## Basal-plane phonon-limited resistivity at 300 K and Young's modulus of crystals that contain yttrium

Using the unnamed code with PBEsol, we calculated the basal-plane phonon-limited resistivity at 300 K and Young's modulus of 7 crystals that contain yttrium. The table summarises these values.

| crystal | basal-plane phonon-limited resistivity at 300 K (μΩ cm) | Young's modulus (GPa) |
|---|---|---|
| YPt6B2 (P6/mmm) | 9 | 148.7 |
| Y6O (P-31m) | 94 | 78.4 |
| Y3Zn2Pd (P4/mmm) | 35 | 96.6 |
| YAg2B2C (I4/mmm) | 18 | 143.9 |
| YNi2Si2 (I4/mmm) | 21 | 192.5 |
| Y3Zn2Ag (P4/mmm) | 54 | 86.7 |
| Y3Sb2S (P-3m1) | 31 | 110.0 |

YNi2Si2 has the highest Young's modulus of the table, 192.5 GPa. At the other end is Y6O, with 78.4 GPa. Crystals with a higher basal-plane phonon-limited resistivity at 300 K mostly have a lower Young's modulus, although this is a tendency rather than a strict rule. Not every pair follows this. Although YNi2Si2 has a higher basal-plane phonon-limited resistivity at 300 K than YPt6B2 (21 μΩ cm against 9 μΩ cm), its Young's modulus is higher (192.5 GPa against 148.7 GPa).